We calculated the effective electron mass and band gap of 11 crystals that contain chlorine with r2SCAN+D3(BJ), running the calculations in GPAW. The table gathers the results. The mean atomic mass was not calculated in the usual sense. You can get it from the formula alone.

```
crystal      structure  mean atomic mass (u)  electron mass (mₑ)  band gap (eV)
NbI2Cl2           Immm                  83.5                 1.7           1.19
AuBiCl4           Cmmm                  91.3                 0.5           1.21
AuCl3           P2_1/c                  75.8                 2.0           1.39
Se3Cl2          P2_1/c                  61.6                 0.9           1.83
Mg3Bi2S2Cl8       C2/m                  55.9                 1.0           2.25
HgCl            I4/mmm                 118.0                 0.6           2.64
NbCl3O        P4_2/mnm                  43.1                 1.1           2.77
HfSnCl8            P-1                  58.1                 1.9           3.00
SnH9C3Cl        P2_1/m                  14.2                 0.6           5.21
Be4IBr6Cl           Pm                  56.5                 0.5           5.44
Be2Br3Cl            Cm                  48.9                 0.6           6.13
```

For band gap, the table runs from 1.19 eV for NbI2Cl2 up to 6.13 eV for Be2Br3Cl. A crystal with a larger band gap will, more often than not, have a lower mean atomic mass. The trend breaks for HgCl and AuCl3: HgCl has a larger band gap (2.64 eV, against 1.39 eV for AuCl3), but the mean atomic mass of HgCl is higher, at 118.0 u against 75.8 u. The same kind of deviation appears for Be4IBr6Cl and NbCl3O. Although Be4IBr6Cl has the larger band gap of the two (5.44 eV versus 2.77 eV), its mean atomic mass is higher: 56.5 u for Be4IBr6Cl and 43.1 u for NbCl3O. These calculations do not settle whether all of the crystals can be made. Some of them have so far only been studied on paper.